**Density, mean nearest-neighbour distance and formation energy of crystals that contain germanium**

The table lists the density, mean nearest-neighbour distance and formation energy of 14 crystals that contain germanium, calculated with vdW-DF3-opt1 in Quantum ESPRESSO.

```
crystal     structure  density (g/cm³)  mean nearest-neighbour distance (Å)  formation energy (eV/atom)
ScGeBiTe4       I-4m2             6.39                               2.9253                     -0.4138
In2Ge2Te5       P-3m1             6.49                               2.8928                     -0.1900
Sc2GeTe4        I-4m2             5.63                               2.8903                     -0.8330
Sc2GeSe          R-3m             4.98                               2.7012                     -1.3449
Ge2TeSe        Pmn2_1             5.81                               2.6637                     -0.1383
MoGe2          P6_222             8.89                               2.6432                     -0.1159
InGeTe3         P-31m             6.05                               2.6414                     -0.1669
W4Si3Ge5         Imm2            11.34                               2.6337                     -0.0847
MoSiGe         P3_212             7.64                               2.6049                     -0.2594
W4Si7Ge          Imm2            10.09                               2.5981                     -0.2751
Mo3Si4Ge2          C2             7.19                               2.5774                     -0.3216
Cu7Ge           Fm-3m             9.13                               2.5527                      0.0018
MgAg2GeSe4        I-4             5.18                               2.4641                     -0.4390
Ga2GeSe         I-42d             5.12                               2.4524                     -0.2900
```

- Crystals with a higher density mostly also have a higher formation energy.
- The trend is broken by W4Si7Ge and Ge2TeSe. With 10.09 g/cm³, W4Si7Ge has a higher density than Ge2TeSe with 5.81 g/cm³, but the formation energy of W4Si7Ge (-0.2751 eV/atom) is lower than that of Ge2TeSe (-0.1383 eV/atom).
- Mo3Si4Ge2 and InGeTe3 also deviate from the trend: Mo3Si4Ge2 has the higher density (7.19 g/cm³ against 6.05 g/cm³), but its formation energy is lower (-0.3216 eV/atom against -0.1669 eV/atom).